For each of 10 films with (11-20) faces, the table gives maximum atomic spin moment, surface energy, work function and band gap. Values are results of PBE calculations carried out with Quantum ESPRESSO 7.5.

| crystal | crystal structure | film | max. spin moment of an atom (μB) | surface energy (J/m²) | work function (eV) | band gap (eV) |
|---|---|---|---|---|---|---|
| TiNbN2(11-20) | P-6m2 | 7.3 Å | 0.149 | 2.49 | 3.983 | 0.0 |
| CoNiRu(11-20) | P3m1 | 3.9 Å | 1.889 | 2.42 | 4.383 | 0.0 |
| FeCo(11-20) | R-3m | 5.1 Å | 2.926 | 2.33 | 4.205 | 0.0 |
| Ni2Cu(11-20) | CdI2 type | 3.8 Å | 0.757 | 2.05 | 4.434 | 0.0 |
| NiPt(11-20) | WC type | 6.8 Å | 0.915 | 1.86 | 4.911 | 0.0 |
| Co2Pd(11-20) | CdI2 type | 5.3 Å | 1.998 | 1.83 | 4.436 | 0.0 |
| CoPd(11-20) | R-3m | 9.4 Å | 2.084 | 1.68 | 4.424 | 0.0 |
| FePd(11-20) | WC type | 5.4 Å | 3.048 | 1.57 | 4.359 | 0.0 |
| CoAg(11-20) | WC type | 8.1 Å | 1.901 | 0.87 | 4.204 | 0.0 |
| Mn2TeS(11-20) | R3m | 6.3 Å | 4.074 | 0.31 | 4.956 | 0.0 |

There is a tendency for the maximum atomic spin moment to be smaller in crystals whose surface energy is higher, with some exceptions. FeCo(11-20) and CoAg(11-20) do not follow this tendency. FeCo(11-20) has the higher surface energy (2.33 J/m² against 0.87 J/m²), but its maximum atomic spin moment (2.926 μB) is larger than that of CoAg(11-20) (1.901 μB). At the upper end of the surface energy range is TiNbN2(11-20) with 2.49 J/m². At the lower end is Mn2TeS(11-20) with 0.31 J/m².